### Longitudinal speed of sound, elastic constant C44, Poisson's ratio and elastic constant C12 of crystals of four elements

Calculations with MACE-MPA-0, run in MACE, supplied the longitudinal speed of sound, elastic constant C44, Poisson's ratio and elastic constant C12 of the 8 crystals of four elements collected in the table below.

```
crystal	structure	longitudinal speed of sound (km/s)	C44 (GPa)	Poisson's ratio	C12 (GPa)
ZrHf2CN2	I4/mmm	6.64	149.80	0.25	173
HfTiCrN3	P3m1	6.64	122.64	0.30	168
HfTa3Al2C2	P3m1	5.46	117.53	0.25	127
LaYAl2O6	P-3m1	6.33	114.70	0.39	138
Nb4WC2N3	P-6m2	7.98	113.33	0.32	279
BaSrZr2O6	Fm-3m	6.97	73.89	0.26	80
BeCdSeS	P3m1	4.43	24.54	0.33	39
Mg2ZnHgTe4	I-42m	3.34	19.79	0.33	31
```

As a rule, crystals with a higher longitudinal speed of sound here also have a higher elastic constant C12, though the pattern is not without exceptions. Not every crystal follows suit. Although BaSrZr2O6 exceeds LaYAl2O6 in longitudinal speed of sound, with 6.97 km/s against 6.33 km/s, its elastic constant C12 of 80 GPa is lower than that of LaYAl2O6, which is 138 GPa. Taken as a group, the 3 crystals that contain nitrogen reach an average longitudinal speed of sound of 7.09 km/s, whereas the rest average 5.31 km/s. Of all the crystals listed, Nb4WC2N3 has the highest longitudinal speed of sound, namely 7.98 km/s, and Mg2ZnHgTe4 the lowest, namely 3.34 km/s.

These calculations say nothing about whether each crystal can be made in practice, and a few of them have so far existed only on paper.